# Point defects in crystals that contain silicon and their calculated distance to the site's neighbours, change in volume per atom and density of states near the Fermi level

The following table summarizes the distance to the site's neighbours, change in volume per atom and density of states near the Fermi level of 11 point defects in crystals that contain silicon, as calculated with VASP at the PBEsol level.

| crystal | crystal structure | defect | mean distance to neighbours (Å) | change in volume (%) | DOS within 0.4 eV of the Fermi level (states/eV per atom) |
|---|---|---|---|---|---|
| Si4C | I-4m2 | 12.5% Sb | 2.54 | 6.74 | 0.22 |
| Ta2Si3C5 | R3m | 11.1% Ga | 2.06 | 1.12 | 0.30 |
| HfCo2Si2 | I4/mmm | 10% In | 2.43 | 3.28 | 0.59 |
| ZrCuSiAs | P4/nmm | 25% Ni | 2.68 | −1.31 | 0.34 |
| NiPd2PtSi4 | Pm | 25% Au | 2.71 | 1.86 | 0.30 |
| CoSi2 | R-3m | Pd-doped, −1% biaxial strain in the (111) plane, cell of 24 atoms | 2.43 | 1.89 | 0.31 |
| Si2GeSn2 | Imm2 | 12.5% In | 2.67 | 2.73 | 0.15 |
| Ru5Si4Ge | R-3m | 25% Al | 2.55 | 0.71 | 0.21 |
| NiPtSi | half-Heusler | Pd-doped, cell of 24 atoms | 2.38 | −0.07 | 0.44 |
| NiSi | P2_13 | 25% Cu | 2.45 | 3.77 | 0.43 |
| AlIr2Si2 | P-3m1 | 16.7% Cu | 2.61 | 0.84 | 0.15 |

The distance to the site's neighbours does not vary in any systematic way with the change in volume per atom for these crystals. Of all entries, Si4C with 12.5% Sb shows the largest change in volume per atom (6.74 %) and ZrCuSiAs with 25% Ni the smallest (−1.31 %).